# Calculated values of minimum optical phonon frequency, longitudinal speed of sound and basal-plane lattice thermal conductivity at 300 K for crystals that contain antimony

Using VASP, PBEsol calculations were carried out for 6 crystals that contain antimony. The table holds their calculated minimum optical phonon frequency, longitudinal speed of sound and basal-plane lattice thermal conductivity at 300 K.

| crystal | min. optical phonon at Γ (cm⁻¹) | longitudinal speed of sound (km/s) | basal-plane lattice thermal conductivity at 300 K (W/(m K)) |
|---|---|---|---|
| ZnSnSb2 (I-42d) | 42.8 | 3.71 | 10 |
| GaB2SbAs2 (I-4m2) | 85.5 | 5.90 | 67 |
| BaCaLi2Sb2 (P-3m1) | 71.9 | 4.12 | 2 |
| Ca3Sb2 (P-3m1) | 80.5 | 3.93 | 2 |
| BaMg2Sb2 (P-3m1) | 69.8 | 4.05 | 6 |
| AlGa2In2Sb5 (R3m) | 25.5 | 3.86 | 11 |

Across the table, the minimum optical phonon frequency ranged from 25.5 cm⁻¹ for AlGa2In2Sb5 to 85.5 cm⁻¹ for GaB2SbAs2. The longitudinal speed of sound mostly rose with the minimum optical phonon frequency across the table. ZnSnSb2 (minimum optical phonon frequency 42.8 cm⁻¹, longitudinal speed of sound 3.71 km/s) and AlGa2In2Sb5 (minimum optical phonon frequency 25.5 cm⁻¹, longitudinal speed of sound 3.86 km/s) did not fit: the crystal with the higher minimum optical phonon frequency had the lower longitudinal speed of sound.